The minimum optical phonon frequency and product of resistivity and mean free path of 11 crystals that contain tantalum follow. They were calculated with the unnamed code, using PBEsol.

<table>
<tr><th>crystal</th><th>structure</th><th>min. optical phonon at Γ (cm⁻¹)</th><th>resistivity × mean free path (×10⁻¹⁶ Ω m²)</th></tr>
<tr><td>TaNbSi2</td><td>P-6m2</td><td>84.2</td><td>10.5</td></tr>
<tr><td>TaNb3</td><td>P4/mmm</td><td>100.3</td><td>4.2</td></tr>
<tr><td>TaAl3Ni2</td><td>P4/mmm</td><td>107.6</td><td>12.7</td></tr>
<tr><td>TaCu2W</td><td>Heusler</td><td>108.7</td><td>6.7</td></tr>
<tr><td>Ta3NbSi2</td><td>Fmm2</td><td>110.9</td><td>18.6</td></tr>
<tr><td>TiTa3Si2</td><td>Fmm2</td><td>114.1</td><td>14.0</td></tr>
<tr><td>TiTaAlRh</td><td>P4mm</td><td>116.8</td><td>14.7</td></tr>
<tr><td>TaCo2Ir</td><td>P4/mmm</td><td>127.7</td><td>10.0</td></tr>
<tr><td>TaNbGe</td><td>P3m1</td><td>133.2</td><td>13.6</td></tr>
<tr><td>Ta2AlC</td><td>R3m</td><td>137.8</td><td>13.2</td></tr>
<tr><td>TaWMoN3</td><td>R3</td><td>165.8</td><td>7.3</td></tr>
</table>

Of all entries, Ta3NbSi2 has the largest product of resistivity and mean free path: 18.6 ×10⁻¹⁶ Ω m². At the other end is TaNb3, with 4.2 ×10⁻¹⁶ Ω m². No consistent relation between the minimum optical phonon frequency and the product of resistivity and mean free path appears in this set.